### Films that contain phosphorus: net spin moment per atom, density of states near the Fermi level and work function

GPAW 26.7.0 was used to calculate net spin moment per atom, density of states near the Fermi level and work function at the PBE level for 8 films that contain phosphorus, and the table reports the values obtained.

| crystal | crystal structure | film | net moment per atom (μB) | DOS within 0.2 eV of the Fermi level (states/eV per atom) | work function (eV) |
|---|---|---|---|---|---|
| MnP(100) | – | 8 Å, P at the surface | 1.01 | 0.68 | 4.8 |
| CrFeBP(100) | Pmn2_1 | 6.8 Å | 0.51 | 0.69 | 4.7 |
| Fe3Sb4P2(010) | – | 10 Å, P at the surface | 0.13 | 0.64 | 4.6 |
| MnCoP(010) | Pnma | 6.9 Å | 1.00 | 0.67 | 4.5 |
| MnNiP(010) | Pnma | 3.4 Å | 1.15 | 0.71 | 4.5 |
| Mn3P2Te(001) | – | 9 Å, Te at the surface | 1.01 | 0.62 | 4.3 |
| CaCo2P2(100) | I4/mmm | 7.7 Å | 0.00 | 0.54 | 4.1 |
| NaMnP(100) | P4/nmm | 5.6 Å | 0.78 | 0.54 | 3.1 |

Of all entries, MnP(100) has the largest work function, 4.8 eV, and NaMnP(100) the smallest, 3.1 eV. On the whole, density of states near the Fermi level follows work function. Entries with a larger work function mostly show a higher density of states near the Fermi level. The tendency does not hold for MnP(100) compared with MnNiP(010). Although the work function of MnP(100) is larger (4.8 eV against 4.5 eV), its density of states near the Fermi level, 0.68 states/eV per atom, is lower than the 0.71 states/eV per atom of MnNiP(010).